**Computed formation energy, maximum zone-centre phonon frequency without LO shift and shear modulus for crystals of space group P2/m**

For 16 crystals of space group P2/m, the formation energy, maximum zone-centre phonon frequency without LO shift and shear modulus were calculated with PET-OMat-S. The calculations were performed with UPET, and the results are collected in the table.

```
crystal      formation energy (eV/atom)  max. phonon at Γ, no LO shift (cm⁻¹)  shear modulus (GPa)
Al5Ni2CuRu2                      −0.615                                395.97                 86.3
Nb6P5C                           −0.605                                606.48                 68.3
CoNiPd2                           0.080                                258.78                 74.0
Ge4Te2SeS                        −0.116                                172.38                 30.6
Fe2CoPt                          −0.054                                272.32                 70.0
CoNiSe4                          −0.267                                226.61                 38.6
Sc2AlGa3N6                       −0.812                                691.96                109.2
TiNi2RuSi8                       −0.277                                415.50                 54.2
WMo3N4                           −0.437                                599.54                217.9
HfTi2TaN4                        −1.578                                548.32                135.4
LaAlAu3Ge                        −0.572                                282.39                 30.1
Co2Cu                             0.135                                271.91                 71.7
BaCaMg4P4                        −0.937                                331.62                 37.1
ZrTi2VN4                         −1.548                                616.73                141.8
TiTaAl4                          −0.344                                348.53                 72.6
CoRh                              0.063                                231.99                 97.5
```

The highest formation energy in the table is found for Co2Cu, at 0.135 eV/atom, and the lowest for HfTi2TaN4, at −1.578 eV/atom. The formation energies and maximum zone-centre phonon frequencies without LO shift in the table are broadly anticorrelated: crystals with a higher formation energy mostly show a lower maximum zone-centre phonon frequency without LO shift. This trend is not followed by WMo3N4 and BaCaMg4P4. For WMo3N4, the formation energy is −0.437 eV/atom and the maximum zone-centre phonon frequency without LO shift is 599.54 cm⁻¹, while for BaCaMg4P4 they are −0.937 eV/atom and 331.62 cm⁻¹. Thus the formation energy of WMo3N4 is higher, but its maximum zone-centre phonon frequency without LO shift is higher. The mean formation energy amounts to −1.094 eV/atom for the 4 crystals that contain nitrogen and to −0.292 eV/atom for all other crystals in the table. Although the formation energies of Al5Ni2CuRu2 and Nb6P5C are almost equal, at −0.615 eV/atom and −0.605 eV/atom, their maximum zone-centre phonon frequencies without LO shift are clearly different, at 395.97 cm⁻¹ and 606.48 cm⁻¹.